### Calculated gap between filled and empty levels, defect formation energy and maximum atomic spin moment of point defects in crystals that contain caesium

We calculated the gap between filled and empty levels, defect formation energy and maximum atomic spin moment of 12 point defects in crystals that contain caesium. The method was PBE, and the runs were done in GPAW.

```
crystal      crystal structure                                                                      defect  gap between filled and empty levels (eV)  defect formation energy (eV)  max. spin moment of an atom (μB)
Cs2NaYF6                 Fm-3m                                                Cs vacancy, cell of 29 atoms                                      0.00                          6.42                             0.062
Cs4PCl                  Pmc2_1                                                Cl vacancy, cell of 23 atoms                                      0.00                          4.05                             0.018
CsAuBr3                 I4/mmm                                  Au vacancy (4-fold site), cell of 29 atoms                                      0.00                          1.11                             0.233
Cs2CdFeC6N6              Fm-3m                                                 N vacancy, cell of 31 atoms                                      0.00                          4.70                             0.246
CsI                  CsCl type                                                 I vacancy, cell of 31 atoms                                      0.02                          0.35                             0.005
CsBr                    I4/mmm  Br interstitial, −1.5% biaxial strain in the (001) plane, cell of 33 atoms                                      0.08                          1.21                             0.285
CsRbClF                   P4mm                                                Cl vacancy, cell of 31 atoms                                      0.09                          4.36                             0.013
CsH                  CsCl type                                                 H vacancy, cell of 31 atoms                                      0.39                          0.80                             0.008
Cs3RbCl4                  Cmmm                                           Cl interstitial, cell of 33 atoms                                      0.65                          0.96                             0.230
CsRbTeBr6                F-43m                                                Te vacancy, cell of 35 atoms                                      0.67                          3.79                             0.508
CsAlO2                   Fd-3m                                           Al interstitial, cell of 33 atoms                                      0.73                          6.08                             0.133
CsRbCl2O6                  R3m                                  Cl vacancy (site 2 of 2), cell of 29 atoms                                      1.16                          1.16                             0.266
```

In the table, the Cs vacancy in Cs2NaYF6 has the highest defect formation energy. That value is 6.42 eV. At the other end sits the I vacancy in CsI, with 0.35 eV. Now compare the maximum atomic spin moment with the defect formation energy. In this table there is no clear relation between them.

Each defect is neutral. The energy is for atoms swapped with the pure elements.